We calculated the band gaps of 11 crystals that contain oxygen with PBE, running the calculations in Elk 10.4.9. The table gathers the results. Before these calculations, the crystal structures had been relaxed with a different method, PBEsol. Unlike the other values, the mean atomic mass is simply worked out from the formula of each crystal.

```
crystal,band gap (eV),mean atomic mass (u)
VO2 (fluorite),0.00,27.6
GeO2 (P4_2/mnm),1.52,34.9
AlAgO2 (P6_3/mmc),1.61,41.7
Y2O3 (P6/mmm),1.86,45.2
LaYO3 (P3m1),4.09,55.2
HfNbO4 (P-4m2),0.00,55.9
HfO2 (P4_2/mnm),3.98,70.2
HfO2 (I4_1/amd),4.50,70.2
TiTaPb2O6 (P4/mmm),0.00,73.9
Bi2SeO2 (I4/mmm),0.52,105.8
PbO (P4_2/mmc),0.00,111.6
```

A close match in mean atomic mass does not mean a close match in band gap. With 55.2 u and 55.9 u, LaYO3 and HfNbO4 are nearly equal in mean atomic mass, yet their band gap is 4.09 eV and 0.00 eV. Knowing the mean atomic mass of a crystal in this table tells you little about its band gap. Group the crystals by whether they contain hafnium. The 3 that do have a mean band gap of 2.83 eV, the others one of 1.20 eV.